## Point defects in crystals that contain silicon: substitution energy, distance to the site's neighbours and change in volume per atom

This table holds substitution energy, distance to the site's neighbours and change in volume per atom of 12 point defects in crystals that contain silicon. Each value is a PET-OMat-S result from UPET.

| crystal | crystal structure | defect | substitution energy (eV) | mean distance to neighbours (Å) | change in volume (%) |
|---|---|---|---|---|---|
| Si4GeC3 | P-43m | B-doped, cell of 32 atoms | -2.134 | 1.9358 | -3.682 |
| Si3Ge | P-4m2 | B-doped, cell of 32 atoms | 0.471 | 2.0817 | -2.695 |
| Si2Ge | P3m1 | P-doped, cell of 36 atoms | 0.083 | 2.3577 | -0.868 |
| CeCo2Si2 | I4/mmm | Y-doped, cell of 25 atoms | -0.326 | 3.0895 | -0.743 |
| HfSiC2 | Cm | N-doped, cell of 32 atoms | -2.394 | 2.0506 | -0.657 |
| Ru4Si3Ge | R3 | Ir-doped, cell of 32 atoms | -0.029 | 2.7460 | 0.264 |
| TiPt6Si2 | P-6 | Zn-doped, cell of 27 atoms | 0.342 | 2.6911 | 0.380 |
| Cr3Si | Pm-3n | As-doped, cell of 32 atoms | 0.825 | 2.5528 | 0.485 |
| NiSi2 | fluorite | Ga-doped, cell of 24 atoms | -0.196 | 2.4076 | 0.526 |
| YSi3 | I4/mmm | Sn-doped, cell of 32 atoms | 0.590 | 2.7529 | 2.066 |
| SiC | zinc blende | Sb-doped, cell of 32 atoms | 3.353 | 2.0889 | 2.631 |
| SiO2 | P4_2/mnm | Sb-doped, cell of 24 atoms | 7.204 | 1.9922 | 6.995 |

Substitution energy and change in volume per atom tend to rise together. A higher substitution energy usually comes with a larger change in volume per atom. B-doped Si3Ge and Ga-doped NiSi2 go against this. B-doped Si3Ge has the higher substitution energy (0.471 eV against -0.196 eV), yet its change in volume per atom is smaller: -2.695 % against 0.526 %. Of the crystals listed, 4 contain germanium. For them the change in volume per atom averages -1.745 %. The remaining crystals average 1.460 %.

Energies are for neutral defects, with atoms taken from or given to the pure elements.